This table collects calculated values of transverse speed of sound, bulk modulus and elastic constant C33 for 14 crystals that contain bismuth. The calculations used MACE-MPA-0 as implemented in MACE. A calculation of this kind does not prove that a crystal can be made. Some of the crystals here exist only on paper.

\begin{tabular}{lrrrr}
\hline
crystal & structure & transverse speed of sound (km/s) & bulk modulus (GPa) & C33 (GPa) \\
\hline
ScAl2BiO6 & P4/mmm & 4.01 & 194.23 & 327.03 \\
Al3BiO6 & R3 & 3.67 & 170.88 & 298.86 \\
Sr2TiBiO6 & P4/mmm & 3.44 & 125.74 & 275.40 \\
Ba2ScBiO6 & P4/mmm & 3.16 & 106.60 & 217.72 \\
Hf3Ru3BiAs2 & P3 & 2.19 & 173.23 & 216.08 \\
TiRu2BiO6 & R3 & 1.69 & 185.70 & 205.74 \\
NaHf2BiO6 & R3 & 2.88 & 120.08 & 175.38 \\
TaSn2BiO6 & R-3 & 1.61 & 72.88 & 123.25 \\
Na2VBiO6 & R3 & 2.33 & 83.84 & 113.24 \\
LaRuBi2O6 & R3 & 1.45 & 90.53 & 108.77 \\
ZnNiBi2 & P-3m1 & 1.67 & 62.14 & 99.46 \\
Gd4BiSbO4 & P4/mmm & 2.00 & 73.34 & 98.07 \\
Bi2TeO6 & R-3 & 1.39 & 23.53 & 75.70 \\
Rb6BiAs & P4/mmm & 1.11 & 12.53 & 13.92 \\
\hline
\end{tabular}

On the whole, the crystals with the higher bulk modulus are also those with the higher elastic constant C33. One exception is TiRu2BiO6. Its bulk modulus of 185.70 GPa exceeds the 125.74 GPa of Sr2TiBiO6, but its elastic constant C33 (205.74 GPa) is lower than that of Sr2TiBiO6 (275.40 GPa).

A mean bulk modulus of 149.82 GPa holds for the 3 crystals that contain ruthenium. The rest have a mean of 95.07 GPa. The bulk modulus is highest for ScAl2BiO6 (194.23 GPa). It is lowest for Rb6BiAs (12.53 GPa).